For 9 crystals of space group Cmm2, the minimum direct gaps were calculated in VASP 6.6.1 at the HSE06 level and are listed below. Before these calculations, all structures were relaxed using PBE. No calculation is behind the mean atomic mass. It is fixed by the formula.

| crystal | minimum direct gap (eV) | mean atomic mass (u) |
|---|---|---|
| SrZrAg2Te4 | 2.079 | 113.1 |
| SrZrAg2Se4 | 1.949 | 88.8 |
| Zn3CdSe2S2 | 2.264 | 66.3 |
| SrZrAg2S4 | 1.972 | 65.4 |
| Si5GeSn2 | 0.714 | 56.3 |
| Hf2SiSnO8 | 4.430 | 52.6 |
| Hf2TiSiO8 | 3.666 | 46.7 |
| Ti2Sn3O10 | 3.466 | 40.8 |
| Si7Ge | 0.999 | 33.7 |

Minimum direct gap ranges from 0.714 eV for Si5GeSn2 up to 4.430 eV for Hf2SiSnO8. Minimum direct gap and mean atomic mass do not appear to be related in any clear way here. Minimum direct gap is not monotonic along the series SrZrAg2S4 1.972 eV, SrZrAg2Se4 1.949 eV, SrZrAg2Te4 2.079 eV, although only a single element moves down its group. Not all of these crystals are known to be makeable. Calculations of this kind do not settle the question, and some exist only on paper.